## Values of band gaps for crystals of space group I-4m2

For 12 crystals of space group I-4m2, the band gaps were computed with HSE06 using VASP, and the results are given in the table. The crystal structures were relaxed beforehand with PBE. As a quantity determined by the formula, the mean atomic mass is not among the calculated results.

```
crystal     mean atomic mass (u)  band gap (eV)
LuNbSiGeO8                    41          4.397
MnS                           43          3.265
Al3As2P                       44          2.163
Hf2TiSiO8                     47          5.370
Zn5TeS4                       58          1.944
Ga3As2P                       65          1.484
Ga5As4P                       68          1.274
Ga3BiP2                       80          0.220
Cd5Se3S2                      86          1.621
In3As2P                       88          0.468
Ga2InSb2As                    95          0.215
CdHg4S5                      108          0.628
```

- Values of the band gap extend from 5.370 eV in the case of Hf2TiSiO8 to 0.215 eV in the case of Ga2InSb2As.
- Crystals with a larger band gap generally have a lower mean atomic mass.
- Against this tendency, the mean atomic mass of Hf2TiSiO8 is higher than that of MnS, 47 u as opposed to 43 u, even though Hf2TiSiO8 has the larger band gap of the two (5.370 eV as opposed to 3.265 eV).
- Averaged over the 4 crystals that contain gallium, the band gap is 0.798 eV. The remaining crystals give a mean of 2.482 eV.